# Work function, density of states near the Fermi level, surface energy and mean nearest-neighbour distance for a set of films with (110) faces

This table collects work function, density of states near the Fermi level, surface energy and mean nearest-neighbour distance for 9 films with (110) faces, each calculated with optB88-vdW in SIESTA.

| crystal | crystal structure | film | work function (eV) | DOS within 0.2 eV of the Fermi level (states/eV per atom) | surface energy (J/m²) | mean nearest-neighbour distance (Å) |
|---|---|---|---|---|---|---|
| RhO2(110) | rutile | 9.5 Å | 6.802 | 0.8 | 1.551 | 1.96 |
| ZnCu(110) | CsCl type | 8.2 Å | 4.433 | 0.3 | 1.614 | 2.56 |
| Ni3Sn4(110) | C2/m | 7.6 Å | 4.407 | 0.7 | 1.227 | 2.57 |
| IrTe2(110) | C2/m | 9.3 Å | 5.103 | 0.6 | 1.116 | 2.62 |
| CdAg2(110) | Immm | 9.8 Å | 4.463 | 0.3 | 0.922 | 2.95 |
| CoNiCu(110) | Imm2 | 10.1 Å | 5.063 | 1.2 | 2.149 | 2.45 |
| YSb(110) | rock salt | 6.5 Å | 3.797 | 0.4 | 1.304 | 3.05 |
| TiMoSi2(110) | P2_1/m | 9.2 Å | 3.668 | 0.6 | 2.091 | 2.48 |
| NiPtRu2(110) | Pmmm | 6.5 Å | 5.231 | 1.6 | 2.252 | 2.55 |

- NiPtRu2(110) and CdAg2(110) mark the two ends of the range in surface energy, with 2.252 J/m² and 0.922 J/m².
- Crystals with a higher surface energy mostly have a smaller mean nearest-neighbour distance.
- Compare NiPtRu2(110) with RhO2(110). NiPtRu2(110) has the higher surface energy, 2.252 J/m² against 1.551 J/m², and still its mean nearest-neighbour distance of 2.55 Å is larger than the 1.96 Å of RhO2(110).
- YSb(110) and IrTe2(110) are another exception. YSb(110) has the higher surface energy (1.304 J/m² against 1.116 J/m²), yet its mean nearest-neighbour distance is larger, at 3.05 Å compared with 2.62 Å.
- For the 3 entries that contain nickel, the mean surface energy comes to 1.876 J/m², while the rest come to 1.433 J/m².